Crystals of three elements: effective hole mass and band gap

This table holds 8 crystals of three elements. For each one it gives the effective hole mass and band gap, as calculated with WC in Quantum ESPRESSO.

```
crystal                    hole mass (mₑ)  band gap (eV)
YAsO4 (I4_1/amd)                     2.80            3.7
MgZn3Se4 (P-43m)                     0.27            1.4
TiSnO3 (cubic perovskite)            0.34            1.0
Na2Zn3Te4 (P-43m)                    0.24            0.9
B2PN (Pmc2_1)                        0.28            0.8
CaBe2P2 (P-3m1)                      0.26            0.6
GaInP2 (P3m1)                        0.19            0.6
CaBe2As2 (P-3m1)                     0.21            0.6
```

- The effective hole mass ranges from 0.19 mₑ for GaInP2 to 2.80 mₑ for YAsO4.
- The table shows a trend. When the band gap is larger, the effective hole mass is mostly larger too.
- Compare MgZn3Se4 and TiSnO3: band gap 1.4 eV and 1.0 eV, effective hole mass 0.27 mₑ and 0.34 mₑ. Here the crystal with the larger band gap has the smaller effective hole mass, against the trend.